Table of minimum direct gaps for crystals that contain tellurium

Listed below are 12 crystals that contain tellurium. Their minimum direct gaps were calculated in GPAW 26.7.0 with GLLB-SC. Prior structure relaxation: PBEsol. The mean atomic mass is not calculated but taken from the formula.

```
crystal             mean atomic mass (u)  minimum direct gap (eV)
Pb3Te2Se (P-6m2)                     159                      1.2
CdTe (wurtzite)                      120                      1.5
Zn3Cd2HgTe6 (P3m1)                   116                      0.9
MgCd2Te3 (P3m1)                      105                      2.0
KInTe2 (I4/mcm)                      102                      2.1
NaSbTe2 (R-3m)                       100                      1.7
Zn5Te4Se (Imm2)                       92                      1.9
Zn3Te2S (P3m1)                        81                      1.0
CaZnTeSe (P3m1)                       78                      2.5
MgZnTeSe (R3m)                        74                      2.9
Mg5Te4Se (I-4)                        71                      4.5
ZnBeTeSe (P3m1)                       70                      2.4
```

Mean atomic mass tends to fall as minimum direct gap rises in this table. An exception is MgCd2Te3: its minimum direct gap is larger than that of Zn3Te2S (2.0 eV against 1.0 eV), yet its mean atomic mass is higher (105 u against 81 u). The largest minimum direct gap belongs to Mg5Te4Se at 4.5 eV, the smallest minimum direct gap to Zn3Cd2HgTe6 at 0.9 eV.